**Calculated lattice parameter a, electron mean free path at 300 K and elastic constant C11 of crystals with the Heusler structure**

Here we look at 10 crystals with the Heusler structure. For each one, PBEsol calculations in the unnamed plane-wave code gave the lattice parameter a, electron mean free path at 300 K and elastic constant C11 shown in the table.

```
crystal,a (Å),electron mean free path at 300 K (nm),C11 (GPa)
ZrNbMo2,6.48,5.59,307
Ta2IrW,6.37,3.74,415
TiTaW2,6.36,4.95,321
TaWMo2,6.33,17.75,486
MgScCu2,6.31,6.68,123
Ti2RuMo,6.17,6.89,348
Al2CuIr,5.96,8.91,204
Al2NiPt,5.94,13.06,206
Al2CuRh,5.94,9.16,198
Al2NiCu,5.80,20.82,192
```

Where the electron mean free path at 300 K is longer, the lattice parameter a is usually smaller. An exception is TaWMo2: its electron mean free path at 300 K is longer than that of Al2CuIr (17.75 nm against 8.91 nm), yet its lattice parameter a is larger (6.33 Å against 5.96 Å). Take the 4 crystals that contain aluminium. Their mean lattice parameter a is 5.91 Å, against 6.34 Å for the others.